# Maximum zone-centre phonon frequency without LO shift and formation energy of crystals of space group Amm2 that contain cobalt

Each row is one of 12 crystals of space group Amm2 that contain cobalt. The maximum zone-centre phonon frequency without LO shift and formation energy come from calculations with MACE-MPA-0. The program was MACE 0.3.16.

```json
[
  {"crystal": "Zr3CoPd2Ge3", "max. phonon at Γ, no LO shift (cm⁻¹)": 237.0, "formation energy (eV/atom)": -0.81},
  {"crystal": "Ti2CoNiSi2", "max. phonon at Γ, no LO shift (cm⁻¹)": 416.4, "formation energy (eV/atom)": -0.80},
  {"crystal": "Hf3CoRu2As3", "max. phonon at Γ, no LO shift (cm⁻¹)": 249.0, "formation energy (eV/atom)": -0.78},
  {"crystal": "Ti3CoPd2Ge3", "max. phonon at Γ, no LO shift (cm⁻¹)": 263.9, "formation energy (eV/atom)": -0.66},
  {"crystal": "Zr2VCoH6", "max. phonon at Γ, no LO shift (cm⁻¹)": 1714.4, "formation energy (eV/atom)": -0.40},
  {"crystal": "ScMnCo", "max. phonon at Γ, no LO shift (cm⁻¹)": 284.7, "formation energy (eV/atom)": -0.28},
  {"crystal": "HfCoSi4", "max. phonon at Γ, no LO shift (cm⁻¹)": 355.4, "formation energy (eV/atom)": -0.24},
  {"crystal": "Fe2CoPt", "max. phonon at Γ, no LO shift (cm⁻¹)": 239.9, "formation energy (eV/atom)": -0.10},
  {"crystal": "Co7Rh", "max. phonon at Γ, no LO shift (cm⁻¹)": 248.4, "formation energy (eV/atom)": 0.02},
  {"crystal": "CoNi3Pd2", "max. phonon at Γ, no LO shift (cm⁻¹)": 238.9, "formation energy (eV/atom)": 0.03},
  {"crystal": "Co2Cu3AgSn2", "max. phonon at Γ, no LO shift (cm⁻¹)": 203.7, "formation energy (eV/atom)": 0.12},
  {"crystal": "CoNiC2", "max. phonon at Γ, no LO shift (cm⁻¹)": 970.8, "formation energy (eV/atom)": 0.62}
]
```

The highest maximum zone-centre phonon frequency without LO shift belongs to Zr2VCoH6, with 1714.4 cm⁻¹. The lowest maximum zone-centre phonon frequency without LO shift belongs to Co2Cu3AgSn2, with 203.7 cm⁻¹. There is no clear link between formation energy and maximum zone-centre phonon frequency without LO shift in this table.